Crystals that contain phosphorus: calculated c-axis lattice thermal conductivity at 300 K and electronic permittivity

The following table gives calculated values of c-axis lattice thermal conductivity at 300 K and electronic permittivity for 6 crystals that contain phosphorus. The calculations were carried out in VASP at the PBEsol level.

| crystal | c-axis lattice thermal conductivity at 300 K (W/(m K)) | electronic relative permittivity |
|---|---|---|
| Al4As3P (I-42m) | 41 | 9.22 |
| AlPS4 (I-4) | 7 | 5.46 |
| AlGa4P5 (R3m) | 39 | 10.16 |
| Al3AsP2 (P-4m2) | 26 | 8.71 |
| LuPO4 (I4_1/amd) | 17 | 3.40 |
| Al4As3P (R3m) | 35 | 9.21 |

- A general tendency emerges from the data, in that a higher electronic permittivity is usually found in crystals with a higher c-axis lattice thermal conductivity at 300 K.
- One pair that departs from this trend is Al4As3P (I-42m) and AlGa4P5. Although the c-axis lattice thermal conductivity at 300 K of Al4As3P (I-42m) is higher (41 W/(m K) compared with 39 W/(m K)), its electronic permittivity of 9.22 is lower than the 10.16 found for AlGa4P5.
- The calculated electronic permittivity reaches its largest value for AlGa4P5, namely 10.16, and its smallest for LuPO4, namely 3.40.
- If only the 3 crystals that contain arsenic are considered, the average electronic permittivity is 9.05, whereas the other crystals give an average of 6.34.